For 9 crystals of space group P-62m, I calculated the band gap, lattice parameter a and effective electron mass with PBE in VASP 6.6.1, and the results are in the table below.

| crystal | band gap (eV) | a (Å) | electron mass (mₑ) |
|---|---|---|---|
| Cs5AgSe3 | 0.9 | 9.6328 | 0.31 |
| K5LiSe3 | 1.4 | 8.8072 | 0.30 |
| K5LiS3 | 1.6 | 8.4445 | 0.35 |
| CaBPF10 | 7.2 | 9.8926 | 0.78 |
| Cs5NaSe3 | 1.2 | 9.7256 | 0.31 |
| Ba2NaLiSb2 | 0.7 | 8.4272 | 0.26 |
| SrBPF10 | 7.3 | 10.1717 | 0.71 |
| KS | 1.5 | 8.5846 | 0.52 |
| K5NaS3 | 1.4 | 8.6549 | 0.31 |

CaBPF10 has the largest effective electron mass in the table, at 0.78 mₑ, and Ba2NaLiSb2 the smallest, at 0.26 mₑ. There is a tendency for a larger band gap to come with a larger effective electron mass. K5LiSe3 and Cs5AgSe3 go the other way. The band gap is 1.4 eV for K5LiSe3 and 0.9 eV for Cs5AgSe3, so larger for K5LiSe3, but the effective electron mass of K5LiSe3 is smaller, 0.30 mₑ against 0.31 mₑ. On average, the effective electron mass is 0.29 mₑ for the 3 crystals that contain sodium and 0.49 mₑ for the others.